Here you will find 15 crystals that contain lithium together with their static permittivity and minimum direct gap. Every value comes from a PBEsol calculation run in VASP 6.6.1.

```
crystal	structure	static relative permittivity	minimum direct gap (eV)
Li2SnO3	Cmc2_1	8	2.1
CsLiS	P4/nmm	9	2.5
LiTaO2	P6_3/mmc	14	1.9
LiH2ClO	Cmcm	9	5.5
NaLi2H3	P-3m1	12	3.6
LiCl	rock salt	11	6.4
LiGaTe2	I-42d	10	1.7
Li8HfO6	R-3	13	5.7
Li2O	antifluorite	7	5.3
Li2HgI4	P-42m	7	1.5
Li2GeO3	Cmc2_1	7	3.8
Li3NbS4	P-43m	4	3.1
LiGe2N3	Cmc2_1	10	2.9
Cs2LiLaCl6	Fm-3m	11	4.8
Li3Sb	Fm-3m	21	2.5
```

In this table, static permittivity and minimum direct gap do not appear to be related in any clear way. Among the crystals in the table, Li3Sb has the highest static permittivity at 21, and Li3NbS4 has the lowest at 4.